**Cadmium-doped crystals: maximum atomic spin moment, substitution energy and density of states near the Fermi level**

Below are 6 cadmium-doped crystals. For each one the maximum atomic spin moment, substitution energy and density of states near the Fermi level were calculated with r2SCAN, using the unnamed code.

```
crystal,crystal structure,defect,max. spin moment of an atom (μB),substitution energy (eV),DOS within 0.4 eV of the Fermi level (states/eV per atom)
Cu4O3,I4_1/amd,"Cd-doped, cell of 28 atoms",0.63,-0.4,0.14
TiAu2,I4/mmm,"Cd-doped, cell of 27 atoms",0.58,0.9,0.53
Fe,fcc,"Cd-doped, cell of 27 atoms",2.96,1.1,0.85
Co,fcc,"Cd-doped, cell of 27 atoms",1.95,1.6,0.69
AlNi7,Fm-3m,"Cd-doped, cell of 32 atoms",0.81,2.5,1.00
AlFeCo2,Heusler,"Cd-doped, cell of 32 atoms",2.97,2.9,0.47
```

As a rule, the maximum atomic spin moment is larger in the crystals whose substitution energy is higher. The rule is not strict. The trend fails for Cd-doped AlNi7 and Cd-doped Fe. Their substitution energy values are 2.5 eV and 1.1 eV. Their maximum atomic spin moment values are 0.81 μB and 2.96 μB. The maximum atomic spin moment of Cd-doped AlNi7 is smaller, although its substitution energy is higher. The maximum atomic spin moment ranges from 0.58 μB for Cd-doped TiAu2 to 2.97 μB for Cd-doped AlFeCo2. We treat neutral defects only. Atoms are exchanged with the pure elements, and the energies are given on that basis.